Calculated minimum direct gap, elastic constant C11 and Young's modulus for crystals of space group I-42d

We calculated minimum direct gap, elastic constant C11 and Young's modulus for 13 crystals of space group I-42d. The method was PBEsol, and the program was VASP 6.6.1.

| crystal | minimum direct gap (eV) | C11 (GPa) | Young's modulus (GPa) |
|---|---|---|---|
| B2CS | 1.179 | 461 | 492.5 |
| B2SeC | 0.571 | 403 | 421.0 |
| Si2GeC | 0.399 | 232 | 233.3 |
| MgSnN2 | 1.032 | 167 | 154.1 |
| BeSnP2 | 0.972 | 127 | 126.3 |
| Ga2SiS | 1.368 | 99 | 94.0 |
| MgCdO2 | 1.149 | 135 | 83.6 |
| AlAuTe2 | 0.243 | 74 | 53.5 |
| MgCdS2 | 2.105 | 72 | 48.2 |
| MgCdSe2 | 1.488 | 61 | 41.0 |
| ScCuS2 | 1.334 | 88 | 32.7 |
| TiS2 | 1.728 | 24 | 23.0 |
| ZrS2 | 2.188 | 13 | 12.2 |

Crystals with a higher elastic constant C11 mostly have a higher Young's modulus as well. The tendency does not hold for ScCuS2 and MgCdS2. ScCuS2 has a higher elastic constant C11 (88 GPa vs. 72 GPa). Its Young's modulus is nonetheless lower (32.7 GPa vs. 48.2 GPa).